# Calculated values of density and volume per atom across crystals of the WC type

The table below lists the density and volume per atom of 18 crystals of the WC type, calculated with HSE06 in the unnamed plane-wave code. The mean atomic mass column is taken from the formula rather than from the calculations.

| crystal | mean atomic mass (u) | density (g/cm³) | volume per atom (Å³) |
|---|---|---|---|
| NbN | 53.5 | 8.3 | 10.7 |
| VN | 32.5 | 6.5 | 8.3 |
| CuAg | 85.7 | 9.4 | 15.1 |
| MoAs | 85.4 | 9.0 | 15.8 |
| MoN | 55.0 | 9.3 | 9.8 |
| MoC | 54.0 | 8.9 | 10.1 |
| TiC | 29.9 | 4.7 | 10.6 |
| AgPd | 107.1 | 11.0 | 16.2 |
| HfTe | 153.0 | 10.9 | 23.2 |
| NbS | 62.5 | 6.8 | 15.3 |
| AlAg | 67.4 | 6.7 | 16.7 |
| AgPt | 151.5 | 15.6 | 16.1 |
| MoP | 63.5 | 7.5 | 14.1 |
| TiTe | 87.7 | 7.1 | 20.6 |
| NbAs | 83.9 | 8.1 | 17.2 |
| YTe | 108.3 | 6.1 | 29.3 |
| TaN | 97.5 | 15.2 | 10.7 |
| NbSe | 85.9 | 8.2 | 17.4 |

On the whole, the mean atomic mass tends to rise with the volume per atom. The tendency does not hold for AlAg and TaN. The volume per atom is 16.7 Å³ for AlAg and 10.7 Å³ for TaN, while the mean atomic mass is 67.4 u and 97.5 u respectively, so the mean atomic mass of AlAg is lower. MoAs and AgPt have almost the same volume per atom (15.8 Å³ and 16.1 Å³) but clearly different values of mean atomic mass (85.4 u and 151.5 u). The mean volume per atom is 24.4 Å³ among the 3 crystals that contain tellurium and 13.6 Å³ among the rest. The largest volume per atom in the table belongs to YTe, at 29.3 Å³, and the smallest to VN, at 8.3 Å³.